This memo covers 15 molybdenum-doped crystals. For each one the table gives change in volume per atom and gap between filled and empty levels, as calculated with r2SCAN in the unnamed code.

```
crystal,crystal structure,defect,change in volume (%),gap between filled and empty levels (eV)
KNbO3,Amm2,"Mo-doped, cell of 30 atoms",-2.064,0.000
ZrO2,P2_1/c,"Mo-doped, cell of 24 atoms",-1.209,1.698
Cu2ZnSnS4,I-4,"Mo-doped, cell of 40 atoms",-1.015,0.616
ScTaO4,P2/c,"Mo-doped, cell of 24 atoms",-0.548,0.510
BaTiO3,Amm2,"Mo-doped, cell of 40 atoms",-0.350,0.000
Ca2Nb2O7,Fd-3m,"Mo-doped, cell of 44 atoms",-0.350,0.364
In2O3,R-3c,"Mo-doped, cell of 40 atoms",-0.302,0.000
ZnWO4,P2/c,"Mo-doped, cell of 24 atoms",-0.138,2.957
Na3VO4,I-42m,"Mo-doped, +2.4% biaxial strain in the (001) plane, cell of 32 atoms",-0.082,0.733
MgTe,wurtzite,"Mo-doped, cell of 48 atoms",-0.027,0.533
ZnTe,zinc blende,"Mo-doped, cell of 32 atoms",0.311,0.831
ScV2AgO7,C2,"Mo-doped, cell of 33 atoms",0.462,0.298
ZnS,zinc blende,"Mo-doped, cell of 32 atoms",0.510,0.800
LuAsO4,I4_1/amd,"Mo-doped, cell of 48 atoms",1.130,0.460
SiC,P6_3mc,"Mo-doped, cell of 48 atoms",1.610,0.508
```

Knowing the gap between filled and empty levels of a crystal here tells you little about its change in volume per atom. The largest change in volume per atom in the table belongs to Mo-doped SiC, at 1.610 %, and the smallest to Mo-doped KNbO3, at -2.064 %.